# Table of minimum direct gap and bulk modulus for a set of crystals of four elements

The following table gives calculated values for 12 crystals of four elements. The minimum direct gap and bulk modulus were computed with PBE, and all runs were performed with GPAW 26.7.0.

\begin{tabular}{lrrr}
\hline
crystal & structure & minimum direct gap (eV) & bulk modulus (GPa) \\
\hline
Rb2NaYF6 & Fm-3m & 6.522 & 36.0 \\
K2NaYF6 & Fm-3m & 6.321 & 36.1 \\
BaCaHf2O6 & Pmm2 & 3.866 & 143.7 \\
HfTiPb2O6 & Fm-3m & 2.518 & 169.8 \\
LiGaSeS & I2\_12\_12\_1 & 2.411 & 40.4 \\
Si5GeSnC5 & R3 & 2.167 & 158.8 \\
CsPbBr2Cl & P4/mmm & 1.760 & 19.8 \\
SrAgHSe & P4/nmm & 1.134 & 44.0 \\
Zn2CdSe2S & Cm & 0.966 & 56.2 \\
Al2GaSbAs2 & Cm & 0.692 & 58.9 \\
Zn2CdTeSe2 & P3m1 & 0.495 & 47.6 \\
TlBiSeS & C2/m & 0.372 & 37.7 \\
\hline
\end{tabular}

No clear relation between minimum direct gap and bulk modulus is apparent in this table. Among all entries, the bulk modulus is highest for HfTiPb2O6, with 169.8 GPa, and lowest for CsPbBr2Cl, with 19.8 GPa.